Table of maximum atomic spin moment and maximum gap near the Fermi level for point defects in crystals that contain boron

Here we list maximum atomic spin moment and maximum gap near the Fermi level for 7 point defects in crystals that contain boron. The calculations used PBE+D3(BJ) and were run in CP2K 2026.2. Before these calculations, all structures had been relaxed with PBE.

| crystal | crystal structure | defect | max. spin moment of an atom (μB) | max. gap near the Fermi level (eV) |
|---|---|---|---|---|
| AlB2N3 | Cmc2_1 | N interstitial, cell of 49 atoms | 0.699 | 3.017 |
| B2TeS2 | I4_1md | Sn-doped, cell of 30 atoms | 0.230 | 0.736 |
| B5AsP2N2 | Cm | As vacancy, cell of 39 atoms | 0.666 | 0.440 |
| LuBO3 | R-3c | Si-doped, cell of 30 atoms | 0.677 | 2.497 |
| Na3BN2 | P2_1/c | Ge-doped, cell of 24 atoms | 0.350 | 0.574 |
| Mg2B2O5 | P-1 | 12.5% Ga | 0.696 | 2.771 |
| B3SbP2 | P3m1 | P vacancy (site 1 of 2), cell of 23 atoms | 0.838 | 0.438 |

The maximum atomic spin moment does not follow the maximum gap near the Fermi level in any clear way in these data.